The table lists the lattice parameter b and lattice parameter a of 17 crystals of space group Fmmm that contain boron, calculated with PBE in VASP.

| crystal | b (Å) | a (Å) |
|---|---|---|
| Sr5Ni4Rh10B10 | 9.898 | 5.553 |
| La3Co2Rh6B6 | 9.863 | 5.490 |
| Dy3Ni2Os6B6 | 9.728 | 5.449 |
| Sr5Mn14B6C4 | 9.495 | 5.349 |
| La3Mn8B6 | 9.527 | 5.346 |
| Ca2Co2Rh3B4 | 9.781 | 5.320 |
| La3Co8Si4B2 | 9.358 | 5.280 |
| Sr5Ni14B10 | 9.381 | 5.263 |
| Sr2Co5B4 | 9.760 | 5.215 |
| La3Ni8B6 | 9.603 | 5.160 |
| La3Ni8B4C2 | 9.554 | 5.151 |
| Y3Mn8B6 | 9.311 | 5.144 |
| Ca5Ni14B10 | 8.836 | 5.022 |
| Y3Ni8B6 | 8.653 | 5.018 |
| TaReB | 7.824 | 4.857 |
| FePtB | 7.307 | 4.581 |
| FeNiB | 7.049 | 4.203 |

The lattice parameter b ranges from 7.049 Å for FeNiB to 9.898 Å for Sr5Ni4Rh10B10. Where the lattice parameter b is larger, the lattice parameter a is usually larger too. Sr2Co5B4 and Sr5Mn14B6C4 run against this tendency: Sr2Co5B4 has the larger lattice parameter b (9.760 Å against 9.495 Å), yet its lattice parameter a is smaller, 5.215 Å against 5.349 Å.